# Band gap, density and effective electron mass of crystals of space group R3m that contain nitrogen

The table that follows gathers 8 crystals of space group R3m that contain nitrogen together with their band gap, density and effective electron mass. The values are not measured but calculated, with MS2 as implemented in VASP 6.6.1.

| crystal | band gap (eV) | density (g/cm³) | electron mass (mₑ) |
|---|---|---|---|
| ScInN2 | 1.197 | 5.157 | 0.180 |
| ScAl2Ga2N5 | 2.660 | 4.450 | 0.233 |
| Y2ScAl2N5 | 2.371 | 4.060 | 0.299 |
| ZnSiN2 | 0.890 | 4.849 | 0.225 |
| Sc3AlInN5 | 1.203 | 5.212 | 0.482 |
| YGaN2 | 1.151 | 5.274 | 0.139 |
| ScAl2In2N5 | 1.221 | 4.990 | 0.197 |
| InAlN2 | 0.863 | 5.471 | 0.131 |

On the whole, crystals with a higher density have a smaller band gap, although there are exceptions. A counterexample: Sc3AlInN5 (density 5.212 g/cm³, band gap 1.203 eV) and ZnSiN2 (density 4.849 g/cm³, band gap 0.890 eV). The density of Sc3AlInN5 is higher, yet its band gap is larger. Among the crystals that contain indium, of which there are 4, the density averages 5.207 g/cm³, while among the rest it averages 4.658 g/cm³.